## Crystals of space group I4mm: longitudinal speed of sound and effective electron mass

The table lists the longitudinal speed of sound and effective electron mass of 7 crystals of space group I4mm, calculated with PBEsol in the unnamed plane-wave code.

| crystal | longitudinal speed of sound (km/s) | electron mass (mₑ) |
|---|---|---|
| Y4Cu4SeS3O4 | 5.16 | 0.298 |
| Y4Cu4Se3SO4 | 4.89 | 0.254 |
| Th4Se3SO4 | 4.83 | 0.458 |
| BaSrCa2Sb2O | 4.21 | 0.141 |
| BaSr3Sb2O | 3.85 | 0.171 |
| BaSr2CaSb2O | 3.80 | 0.190 |
| Cs2PtCl5F | 2.18 | 0.982 |

Effective electron mass varies independently of longitudinal speed of sound across the listed crystals, as far as the table shows. For the subset of 3 crystals that contain sulfur, the mean longitudinal speed of sound is 4.96 km/s. For the remaining crystals it is 3.51 km/s. The longitudinal speed of sound of Y4Cu4SeS3O4, 5.16 km/s, is the maximum of the set. The minimum, 2.18 km/s, belongs to Cs2PtCl5F.